### Table of crystals that contain hafnium with mean nearest-neighbour distance, Young's modulus and elastic constant C13

The table below lists the mean nearest-neighbour distance, Young's modulus and elastic constant C13 of 10 crystals that contain hafnium, all calculated with PET-OMat-S in UPET.

```
crystal      structure  mean nearest-neighbour distance (Å)  Young's modulus (GPa)  C13 (GPa)
HfVO4          P-42_1m                                1.969                 264.03        149
SrHfZn6Ge3         P-6                                2.659                  83.63         46
MgHfHg6          P-6m2                                3.038                  18.09         46
HfO2            rutile                                2.095                 259.24        142
HfPdRuSi2        I-4m2                                2.482                 217.37        113
HfMn6Ge2Sn4     P6/mmm                                2.621                 178.14         38
HfTiGe2         P4/mmm                                2.663                  95.85         41
BaHfAl4Au4        P4mm                                2.681                  57.97         71
HfTi3AlN3        P-3m1                                2.221                 306.87        117
Zr2Hf2CN3          R3m                                2.276                 358.99        151
```

If you sort by Young's modulus, Zr2Hf2CN3 comes out on top with 358.99 GPa and MgHfHg6 at the bottom with 18.09 GPa. There is a general tendency for the Young's modulus to be lower when the mean nearest-neighbour distance is larger, but it is a tendency, not a strict rule. Compare Zr2Hf2CN3 with HfVO4. Although Zr2Hf2CN3 has the larger mean nearest-neighbour distance, 2.276 Å against 1.969 Å, its Young's modulus of 358.99 GPa is higher than that of HfVO4, 264.03 GPa.